Mean nearest-neighbour distance and band gap of crystals of space group R3m

The mean nearest-neighbour distance and band gap were calculated for 9 crystals of space group R3m. The method is TPSS. The program is VASP. Note on the mean atomic mass: it is taken from the formula. It was not calculated.

```
crystal   mean atomic mass (u)  mean nearest-neighbour distance (Å)  band gap (eV)
SiC3                        16                                 1.65          1.488
SiC                         20                                 1.89          1.925
AlInO3                      38                                 1.92          0.000
TiSiC2                      25                                 1.93          1.268
GeC                         42                                 2.00          1.886
SnC                         65                                 2.20          0.575
Zn2TeS                      73                                 2.42          0.489
GaInSb2                    107                                 2.72          0.000
SnPbTeSe                   133                                 3.09          0.224
```

Crystals with a larger mean nearest-neighbour distance mostly have a higher mean atomic mass. Compare TiSiC2 and AlInO3. TiSiC2 has a larger mean nearest-neighbour distance, 1.93 Å against 1.92 Å. Yet its mean atomic mass is lower, 25 u against 38 u. Consider SiC 1.89 Å, GeC 2.00 Å, SnC 2.20 Å. One element goes down a group from each crystal to the next. The mean nearest-neighbour distance rises every time. The mean nearest-neighbour distance is largest for SnPbTeSe (3.09 Å) and smallest for SiC3 (1.65 Å).